Sulfur-doped crystals compared by substitution energy, change in volume per atom and gap between filled and empty levels

Calculated values only: substitution energy, change in volume per atom and gap between filled and empty levels of 6 sulfur-doped crystals, obtained with the unnamed code at the r2SCAN level.

| crystal | crystal structure | defect | substitution energy (eV) | change in volume (%) | gap between filled and empty levels (eV) |
|---|---|---|---|---|---|
| Sc3Ga2InN6 | P3m1 | S-doped, cell of 48 atoms | 1.89 | 2.42 | 0.000 |
| MgAl2O4 | Cmcm | S-doped, cell of 70 atoms | 6.17 | 2.53 | 4.729 |
| LiLa2FeO6 | R-3 | S-doped, cell of 40 atoms | 3.81 | 3.97 | 0.962 |
| ZnAl2O4 | spinel | S-doped, cell of 28 atoms | 4.91 | 4.67 | 3.591 |
| SrSiO3 | C2/c | S-doped, cell of 30 atoms | 3.25 | 4.93 | 4.729 |
| MgGeN2 | R-3m | S-doped, cell of 28 atoms | 3.23 | 6.76 | 0.000 |

Broadly, where the substitution energy is higher, the gap between filled and empty levels is larger too. Not every pair fits. S-doped ZnAl2O4 has 4.91 eV for the substitution energy and S-doped SrSiO3 has 3.25 eV, but the gap between filled and empty levels of S-doped ZnAl2O4 (3.591 eV) is smaller than that of S-doped SrSiO3 (4.729 eV).